### Calculated longitudinal speed of sound and density of states near the Fermi level for crystals that contain platinum

The numbers below are calculated, not measured: longitudinal speed of sound and density of states near the Fermi level for 12 crystals that contain platinum, obtained with PBEsol in the unnamed code.

```
crystal             longitudinal speed of sound (km/s)  DOS within 0.2 eV of the Fermi level (states/eV per atom)
ZnCuAgPt (Pmm2)                                    4.1                                                       0.30
PdPtSn8 (C222)                                     3.6                                                       0.35
PtSnO2 (R-3m)                                      4.0                                                       0.38
AlCu2Pt (P-3m1)                                    4.9                                                       0.42
GaPt3 (Cu3Au type)                                 4.5                                                       0.62
ThPt (Cmcm)                                        3.4                                                       0.69
AlAgPtRu (F-43m)                                   4.8                                                       0.92
Pt3Ru2 (R-3m)                                      5.1                                                       1.04
TaPt2Mo5 (P-4m2)                                   5.4                                                       1.08
NbPtMo2 (P4_2/mmc)                                 5.6                                                       1.20
TiPtMo2 (P4_2/mmc)                                 5.6                                                       1.25
Cu2PtRh (I-4m2)                                    4.8                                                       1.29
```

Looking down the columns, crystals with a higher density of states near the Fermi level usually also show a higher longitudinal speed of sound. For ThPt and ZnCuAgPt, the density of states near the Fermi level is 0.69 states/eV per atom and 0.30 states/eV per atom, and the longitudinal speed of sound is 3.4 km/s and 4.1 km/s. Here the crystal with the higher density of states near the Fermi level has the lower longitudinal speed of sound, against the tendency. The mean longitudinal speed of sound is 5.5 km/s for the 3 crystals that contain molybdenum and 4.4 km/s for all the others.